# Effective hole mass, formation energy, volume per atom and minimum direct gap computed for a set of crystals of space group Pm

The values of effective hole mass, formation energy, volume per atom and minimum direct gap shown here for 13 crystals of space group Pm were obtained from calculations with PBE, run in VASP 6.6.1. It is worth remembering that PBE usually overestimates volumes slightly, and the densities therefore come out slightly low.

```
crystal      hole mass (mₑ)  formation energy (eV/atom)  volume per atom (Å³)  minimum direct gap (eV)
ZrHf2Pb3O9              0.6                      -2.557                  14.7                    2.857
Mg5ZnSe5S               0.5                      -1.167                  25.7                    2.176
Mg3Zn2CdS6              0.6                      -1.067                  22.6                    2.107
ZrSiGeN4                1.6                      -0.734                  13.5                    1.945
Ca2ZnCdO4               1.4                      -2.014                  16.1                    1.616
Mg3Zn2CdTe6             0.3                      -0.653                  33.1                    1.182
Al3InAs2P2              0.2                      -0.444                  23.5                    1.164
ScIn2BN4                0.8                      -0.288                  13.0                    0.947
ZnCdSeS                 0.2                      -0.666                  24.7                    0.829
AlGa2BP4                0.3                      -0.315                  18.3                    0.785
AlGaSb2N4               1.1                      -0.105                  15.0                    0.759
Zn3CdTe3S               0.2                      -0.499                  28.5                    0.707
Cd3HgSe2S2              0.1                      -0.504                  28.2                    0.247
```

In effective hole mass, the table spans from Cd3HgSe2S2, at 0.1 mₑ, up to ZrSiGeN4, at 1.6 mₑ. As a rule, though not without exceptions, the effective hole mass is smaller for crystals whose volume per atom is larger.

A departure from this pattern is seen for Mg3Zn2CdTe6 and Al3InAs2P2. Their volumes per atom are 33.1 Å³ and 23.5 Å³, so Mg3Zn2CdTe6 has the larger volume per atom, but the effective hole masses are 0.3 mₑ and 0.2 mₑ, so the effective hole mass of Mg3Zn2CdTe6 is larger. Of the crystals in the table, 3 contain nitrogen. Their mean effective hole mass is 1.2 mₑ, against 0.4 mₑ for the others.